This table holds calculated electron affinity, ionisation energy and minimum direct gap of 10 films with (001) faces. Method: PBEsol, program: GPAW. The crystal structures were relaxed beforehand with PBE.

| crystal | crystal structure | film | electron affinity (eV) | ionisation energy (eV) | minimum direct gap (eV) |
|---|---|---|---|---|---|
| GeO2(001) | P4_12_12 | 9.1 Å | 6.068 | 8.13 | 2.067 |
| Ge3SO5(001) | – | 11 Å, S at the surface | 5.058 | 6.65 | 1.607 |
| ZnWO4(001) | P2/c | 7.5 Å | 5.043 | 7.61 | 2.769 |
| TiGe2O6(001) | C2 | 5.9 Å | 5.027 | 7.81 | 2.837 |
| RuTe2(001) | Pa-3 | 12.9 Å | 4.600 | 4.90 | 0.304 |
| ZrGeSeO3(001) | – | 11 Å, Se at the surface | 4.584 | 4.78 | 0.656 |
| TiO2(001) | P4_2/mnm | 7.4 Å | 4.217 | 5.72 | 1.583 |
| ZrTiO4(001) | – | 8 Å, O at the surface | 3.814 | 6.26 | 2.450 |
| MgC2(001) | I4/mmm | 5.6 Å | 3.597 | 6.88 | 3.441 |
| Ba2TiO4(001) | I4/mmm | 13.5 Å | 1.475 | 3.29 | 1.937 |

Minimum direct gap ranges from 0.304 eV for RuTe2(001) to 3.441 eV for MgC2(001). A larger minimum direct gap is mostly found in crystals whose ionisation energy is higher. GeO2(001) does not fit this trend. Its ionisation energy is higher than that of MgC2(001) (8.13 eV against 6.88 eV), yet its minimum direct gap is smaller (2.067 eV against 3.441 eV).